The table contains 9 point defects in crystals that contain sulfur. For each crystal it shows the outward shift of the neighbours, defect formation energy and maximum shift of a host atom, calculated with PBEsol in VASP.

| crystal | crystal structure | defect | mean outward shift of neighbours (Å) | defect formation energy (eV) | max. shift of a host atom (Å) |
|---|---|---|---|---|---|
| Zn4TeSe2S | P-42m | Se-on-S antisite, cell of 32 atoms | 0.096 | 0.190 | 0.1 |
| Bi2Sb2Te5S | – | Sb-on-Te antisite (site 1 of 5), sheet, cell of 20 atoms | -0.129 | 1.098 | 0.3 |
| Zn2Cd2SeS3 | Pm | S vacancy (site 3 of 3), cell of 31 atoms | -0.279 | 2.159 | 0.6 |
| ZrTiSn2S8 | C2/m | Sn vacancy, cell of 23 atoms | -0.197 | 2.347 | 0.9 |
| Mg2Pb2Se3S | Cm | S vacancy (next to 3 Mg and 3 Pb), cell of 31 atoms | 0.041 | 2.620 | 0.4 |
| Zn2SeS | R3m | Se vacancy, cell of 27 atoms | -0.313 | 3.098 | 0.6 |
| Hf2SN2 | Immm | S vacancy, cell of 24 atoms | -0.001 | 4.353 | 0.1 |
| Mg2Zn3SeS4 | R3m | Mg vacancy (next to 3 S and 1 Se), cell of 29 atoms | -0.190 | 5.432 | 0.2 |
| CaYPS | Pmmm | Ca vacancy, −1.6% biaxial strain in the (100) plane, cell of 31 atoms | 0.014 | 5.712 | 0.0 |

The maximum shift of a host atom and the outward shift of the neighbours tend to move in opposite directions: a larger maximum shift of a host atom usually goes with a smaller outward shift of the neighbours. The S vacancy in Mg2Pb2Se3S and the S vacancy in Hf2SN2 do not follow this tendency. The S vacancy in Mg2Pb2Se3S has the larger maximum shift of a host atom (0.4 Å against 0.1 Å), but its outward shift of the neighbours is larger (0.041 Å against -0.001 Å). Of all crystals in the table, the Se-on-S antisite in Zn4TeSe2S has the largest outward shift of the neighbours and the Se vacancy in Zn2SeS the smallest.

Defect energies in this section are for neutral defects, with atoms exchanged with the pure elements.